Magnesium vacancies: defect formation energy and maximum atomic spin moment

This table holds calculated defect formation energy and maximum atomic spin moment for 11 magnesium vacancies. The method is PBEsol, the program GPAW.

| crystal | crystal structure | defect | defect formation energy (eV) | max. spin moment of an atom (μB) |
|---|---|---|---|---|
| CaMg14Mn | Amm2 | Mg vacancy (site 6 of 7), cell of 31 atoms | 0.66 | 3.62 |
| MgCd2AsP | P3m1 | Mg vacancy, cell of 29 atoms | 2.07 | 0.00 |
| MgSiN2 | P3m1 | Mg vacancy, cell of 35 atoms | 5.51 | 0.21 |
| Mg3H2Cl4 | I4/mmm | Mg vacancy (4-fold site), cell of 35 atoms | 6.07 | 0.06 |
| MgSiO3 | Pnma | Mg vacancy, cell of 39 atoms | 8.34 | 0.18 |
| Mg2SiGeO6 | R3 | Mg vacancy (site 2 of 2), cell of 39 atoms | 8.75 | 0.17 |
| Mg2TiGeO6 | R3 | Mg vacancy (site 2 of 2), cell of 39 atoms | 8.97 | 0.21 |
| Mg2GeO4 | Imma | Mg vacancy (site 1 of 3), cell of 27 atoms | 9.04 | 0.18 |
| CaMgC2O6 | R-3 | Mg vacancy, cell of 39 atoms | 9.21 | 0.10 |
| Mg2SnO4 | spinel | Mg vacancy, cell of 27 atoms | 9.35 | 0.22 |
| Mg3CdF8 | Pmmm | Mg vacancy (site 3 of 3), cell of 35 atoms | 12.35 | 0.19 |

Here the maximum atomic spin moment says little about the defect formation energy. The 6 crystals that contain oxygen have a mean defect formation energy of 8.94 eV, the others one of 5.33 eV. Defect energies are for neutral defects, with atoms exchanged with the pure elements.